Calculated effective electron mass and band gap of 9 crystals that contain scandium. Method LDA, program GPAW 26.7.0. Prior structure relaxation: r2SCAN. The mean atomic mass is not calculated but taken from the formula.

```
crystal,structure,mean atomic mass (u),electron mass (mₑ),band gap (eV)
ScAlGa2O6,R3,30.74,0.370,3.6
Li2ScAsS4,C2/m,32.75,0.880,1.5
CsNa2ScF6,I4/m,33.78,0.576,4.8
Sc2GeS4,Cccm,41.54,0.488,0.7
ScInO3,R3c,41.55,0.396,2.8
LaSc4InN6,C2/m,43.13,0.437,0.8
CsRb2ScF6,I4/m,46.28,0.502,5.7
CsScTl2F6,I4/m,70.06,0.527,3.9
Sc2Ge2Te3S2,Cm,75.79,0.638,0.7
```

Of all entries, Li2ScAsS4 has the largest effective electron mass and ScAlGa2O6 the smallest effective electron mass, with 0.880 mₑ and 0.370 mₑ. Here, knowing mean atomic mass says little about effective electron mass. Measured band gaps are usually larger than those calculated with LDA.